Crystals that contain cobalt: shear modulus and Debye temperature

The values in the following table are the shear modulus and Debye temperature of 17 crystals that contain cobalt. I obtained them from PBEsol calculations carried out in Quantum ESPRESSO 7.5.

| crystal | structure | shear modulus (GPa) | elastic Debye temperature (K) |
|---|---|---|---|
| Be5Co | F-43m | 140.8 | 1020.86 |
| MnCo | P4/mmm | 182.9 | 674.85 |
| CoW2B2 | Immm | 228.0 | 600.42 |
| ScZrCo4Si4 | Cmmm | 109.0 | 591.66 |
| Al3Co2Rh | P-3m1 | 115.4 | 587.82 |
| CoNiSi4 | P4/mmm | 83.0 | 579.87 |
| YCo2Si2 | I4/mmm | 103.6 | 559.02 |
| Al2Co | CdI2 type | 64.4 | 518.09 |
| FeCo3 | Cu3Au type | 103.1 | 509.88 |
| TaCo2Ru | P4/mmm | 142.1 | 467.86 |
| LaCo2Si2 | I4/mmm | 82.8 | 465.70 |
| CoN | zinc blende | 54.4 | 462.94 |
| TaCo2Ir | P4/mmm | 168.3 | 459.23 |
| NbGaCo2 | P4/mmm | 92.1 | 451.37 |
| ZrCo3 | Cu3Au type | 77.5 | 424.26 |
| LiCo2AgO4 | C2/m | 29.3 | 337.55 |
| MnCoS | half-Heusler | 19.1 | 251.90 |

On the whole, the Debye temperature is higher where the shear modulus is higher. The Debye temperature of TaCo2Ir is lower than that of CoNiSi4 (459.23 K against 579.87 K), even though TaCo2Ir has the higher shear modulus (168.3 GPa against 83.0 GPa). Of the crystals listed, Be5Co has the highest Debye temperature, 1020.86 K, and MnCoS the lowest, 251.90 K. A near match in shear modulus (140.8 GPa for Be5Co, 142.1 GPa for TaCo2Ru) does not bring a match in Debye temperature, which is 1020.86 K and 467.86 K respectively.